Computed elastic constant C11 and bulk modulus for a set of crystals that contain aluminium

The following table contains calculated values of elastic constant C11 and bulk modulus for 15 crystals that contain aluminium. The calculations were carried out in UPET with PET-OMat-S+D3(BJ). The column of mean atomic mass was not produced by the calculations. It is simply worked out from the formula.

```
crystal        structure  C11 (GPa)  mean atomic mass (u)  bulk modulus (GPa)
YScAlN3             P3m1     364.56                    34                 199
AlN          zinc blende     297.24                    20                 198
Al2GaP2N            P3m1     169.52                    33                 101
Al2B2AsPN2         P-6m2     416.61                    26                  87
Al6GaP7            I-4m2     160.34                    32                  87
AlIn3S6               R3     134.22                    56                  82
AlP                 R-3m     139.71                    29                  78
AlInP2             P-4m2     134.78                    51                  76
Al3Ga3As5P          P3m1     134.80                    58                  72
AlInSe3              R3c     116.83                    76                  69
Al2GaSbP2           P3m1     112.47                    51                  68
AlGa4InAs6            R3     115.24                    73                  64
AlIn4Sb3As2          R3m      80.80                   100                  48
Al3Ga5S8            P3m1     108.16                    43                  35
AlGaIn2Se3S         P3m1      79.46                    74                  32
```

For YScAlN3, the bulk modulus is highest in the table, at 199 GPa. For AlGaIn2Se3S, it is lowest, at 32 GPa. When the crystals are compared in pairs, the one with the higher elastic constant C11 usually also has the higher bulk modulus. The trend does not hold everywhere. Compared with AlN, Al2B2AsPN2 has a higher elastic constant C11 (416.61 GPa against 297.24 GPa), but its bulk modulus is lower (87 GPa against 198 GPa). If only the 4 crystals that contain nitrogen are considered, a mean bulk modulus of 146 GPa is obtained, compared with 65 GPa for the remaining crystals. Some of the crystals considered here exist only on paper, and calculations of this kind cannot show whether all of them can be made.